# Densities of states near the Fermi level of crystals of space group P3m1

Listed here are 9 crystals of space group P3m1 together with their densities of states near the Fermi level. The calculations used LDA+SOC as implemented in GPAW. The crystal structures were relaxed beforehand with rev-vdW-DF2. The mean atomic mass is not a calculated result. It follows from the formula.

| crystal | mean atomic mass (u) | DOS within 0.2 eV of the Fermi level (states/eV per atom) |
|---|---|---|
| GaBAsN | 42.4 | 0.21 |
| GaInSbCl | 85.4 | 0.29 |
| GaGe2SbTe5 | 108.3 | 0.33 |
| Al2CuGeSe5 | 65.0 | 0.39 |
| NbWSe3S | 91.0 | 0.46 |
| ReWTeSe3 | 122.4 | 0.47 |
| TaMoTe3S | 115.3 | 0.55 |
| TaWTe3S | 129.9 | 0.58 |
| NbReSe3S | 91.3 | 0.80 |

The highest density of states near the Fermi level in the table belongs to NbReSe3S, at 0.80 states/eV per atom, and the lowest to GaBAsN, at 0.21 states/eV per atom. On the whole, mean atomic mass follows density of states near the Fermi level: where the density of states near the Fermi level is higher, the mean atomic mass tends to be higher. Compare NbReSe3S with ReWTeSe3. NbReSe3S has the higher density of states near the Fermi level, 0.80 states/eV per atom against 0.47 states/eV per atom, and still its mean atomic mass of 91.3 u is lower than the 122.4 u of ReWTeSe3. Another case runs against the tendency. The density of states near the Fermi level of NbWSe3S (0.46 states/eV per atom) is higher than that of GaGe2SbTe5 (0.33 states/eV per atom), whereas the mean atomic mass of NbWSe3S (91.0 u) is lower than the mean atomic mass of GaGe2SbTe5 (108.3 u). The 3 crystals that contain gallium have a mean density of states near the Fermi level of 0.28 states/eV per atom, the others one of 0.54 states/eV per atom. Whether each of these crystals can be made is not settled by such calculations, and some of them exist only on paper.